For 15 nitrogen interstitials the calculated maximum shift of a host atom, density of states near the Fermi level and defect formation energy are given below. The calculations used PBEsol and were run in VASP 6.6.1.

```
crystal    crystal structure                                                                    defect  max. shift of a host atom (Å)  DOS within 0.4 eV of the Fermi level (states/eV per atom)  defect formation energy (eV)
Mg                       fcc                                          N interstitial, cell of 28 atoms                           0.07                                                        0.5                          -1.4
Al                       hcp                                          N interstitial, cell of 37 atoms                           0.17                                                        0.4                          -1.2
CaAl2            cubic Laves                                          N interstitial, cell of 25 atoms                           0.20                                                        0.5                          -0.8
TiTaAl6               P4/mmm                                          N interstitial, cell of 33 atoms                           0.08                                                        0.3                          -0.6
BaSn3               P6_3/mmc                                          N interstitial, cell of 25 atoms                           0.40                                                        0.4                           0.9
Cu                       hcp  N interstitial, +2% biaxial strain in the (0001) plane, cell of 37 atoms                           0.12                                                        0.3                           1.2
Zr6CN5                  Cmmm                                          N interstitial, cell of 25 atoms                           0.21                                                        0.3                           2.5
NaAg2            cubic Laves                                          N interstitial, cell of 25 atoms                           0.42                                                        0.3                           2.6
CuO                 P4_2/mmc                                          N interstitial, cell of 33 atoms                           1.02                                                        0.5                           2.7
ScTaC2                  R-3m                                          N interstitial, cell of 29 atoms                           0.18                                                        0.2                           2.8
Hf2Ti3CN4                R3m                                          N interstitial, cell of 41 atoms                           0.47                                                        0.3                           3.3
HfTiN2                 P-6m2                                          N interstitial, cell of 37 atoms                           0.65                                                        0.3                           3.3
ZrTiN2                  R-3m                                          N interstitial, cell of 29 atoms                           0.65                                                        0.3                           3.7
VC                 rock salt                                          N interstitial, cell of 33 atoms                           0.28                                                        0.5                           4.1
HfTi3N4                 R-3m                                          N interstitial, cell of 33 atoms                           0.66                                                        0.4                           4.3
```

On the whole, the maximum shift of a host atom rises with the defect formation energy: where the defect formation energy is higher, the maximum shift of a host atom is mostly larger too. The N interstitial in VC and the N interstitial in CuO go against this tendency. The N interstitial in VC has the higher defect formation energy (4.1 eV against 2.7 eV), yet its maximum shift of a host atom is smaller (0.28 Å against 1.02 Å). The N interstitial in ScTaC2 likewise does not follow the pattern when set beside the N interstitial in BaSn3. With 2.8 eV against 0.9 eV, its defect formation energy is higher, while its maximum shift of a host atom is smaller: 0.18 Å for the N interstitial in ScTaC2 and 0.40 Å for the N interstitial in BaSn3. Among the 3 crystals that contain aluminium, the mean maximum shift of a host atom is 0.15 Å, compared with 0.43 Å for the remaining ones. Here the defects carry no charge, and the energies assume that atoms are exchanged with the pure elements.